Films that contain europium, calculated work function, surface energy and net spin moment per atom

Below are the calculated work function, surface energy and net spin moment per atom of 8 films that contain europium. All values were obtained with PBEsol in the unnamed plane-wave code.

| crystal | crystal structure | film | work function (eV) | surface energy (J/m²) | net moment per atom (μB) |
|---|---|---|---|---|---|
| EuCd2As2(0001) | P-3m1 | 21.3 Å | 3.412 | 0.54 | 1.40 |
| EuIn2Bi2(10-10) | P-3m1 | 9.2 Å | 4.072 | 0.54 | 1.41 |
| EuAl2GaAs(11-20) | P3m1 | 8.5 Å | 3.642 | 0.83 | 1.40 |
| EuZn2P2(11-20) | P-3m1 | 6.0 Å | 3.510 | 0.94 | 1.40 |
| EuO(110) | rock salt | 8.8 Å | 2.371 | 1.25 | 3.50 |
| EuFe2As2(101) | I4/mmm | 3.7 Å | 4.495 | 1.40 | 2.11 |
| EuMnCoAs2(100) | I-4m2 | 5.9 Å | 3.792 | 1.54 | 2.04 |
| EuB6(110) | Pm-3m | 8.8 Å | 5.026 | 3.15 | 0.96 |

Sorting by the work function does not bring the net spin moment per atom into any recognizable order.